**The Young's modulus, density, elastic constant C12 and elastic constant C33 of crystals that contain chromium**

Below are 7 crystals that contain chromium with their Young's modulus, density, elastic constant C12 and elastic constant C33. Every value comes from a SevenNet-0 calculation in SevenNet.

| crystal | Young's modulus (GPa) | density (g/cm³) | C12 (GPa) | C33 (GPa) |
|---|---|---|---|---|
| CrBe12 (I4/mmm) | 161.2 | 2.50 | 116.4 | 233 |
| CrNi2Mo (P4/mmm) | 209.3 | 8.98 | 178.4 | 347 |
| Ta3NbCr2C6 (P3) | 145.1 | 9.90 | 196.2 | 381 |
| CrMoB2 (I4_1md) | 236.8 | 7.46 | 223.4 | 425 |
| TiTaCr2C2 (P4mm) | 219.4 | 9.01 | 259.0 | 440 |
| ZrTiCrN3 (I4mm) | 234.1 | 6.18 | 288.4 | 287 |
| TaCrN2 (P4/mmm) | 150.2 | 10.94 | 424.5 | 664 |

In general, the elastic constant C33 is higher where the density is higher, though not in every case. The tendency does not hold for CrNi2Mo and CrMoB2. The density of CrNi2Mo is higher (8.98 g/cm³ against 7.46 g/cm³), but its elastic constant C33 is lower (347 GPa against 425 GPa). A mean density of 9.95 g/cm³ holds for the 3 crystals that contain tantalum, against 6.28 g/cm³ for the rest. The highest density belongs to TaCrN2 (10.94 g/cm³), the lowest density to CrBe12 (2.50 g/cm³).